Calculations with PBEsol in GPAW 26.7.0 were carried out for 10 crystals that contain sodium. The table gives the resulting minimum direct gaps. The geometries were not relaxed in these calculations but taken from an earlier relaxation with PBE. Unlike the other columns, the mean atomic mass is not obtained from the calculations but from the composition.

<table>
<tr><th>crystal</th><th>structure</th><th>minimum direct gap (eV)</th><th>mean atomic mass (u)</th></tr>
<tr><td>NaLi3C2O6</td><td>C2/m</td><td>3.9</td><td>14</td></tr>
<tr><td>NaAlAsI</td><td>Fmmm</td><td>1.3</td><td>63</td></tr>
<tr><td>Na2MgSnSe4</td><td>C2/m</td><td>0.3</td><td>63</td></tr>
<tr><td>NaLiTa2O6</td><td>Cmmm</td><td>2.7</td><td>49</td></tr>
<tr><td>KNaSb2O6</td><td>R3</td><td>2.7</td><td>40</td></tr>
<tr><td>NaAlO2</td><td>Fd-3m</td><td>1.4</td><td>20</td></tr>
<tr><td>KNaH2Se2</td><td>Pm</td><td>2.2</td><td>37</td></tr>
<tr><td>Cs5NaSe3</td><td>P-62m</td><td>1.1</td><td>103</td></tr>
<tr><td>Cs2NaInCl6</td><td>Fm-3m</td><td>2.9</td><td>62</td></tr>
<tr><td>K3NaCr2O8</td><td>P-3m1</td><td>2.9</td><td>27</td></tr>
</table>

There is a general tendency for the minimum direct gap to be smaller in crystals whose mean atomic mass is higher. Comparing Cs2NaInCl6 with NaAlO2 gives a counterexample. The mean atomic mass is higher for Cs2NaInCl6 (62 u against 20 u), while the minimum direct gap is larger (2.9 eV against 1.4 eV).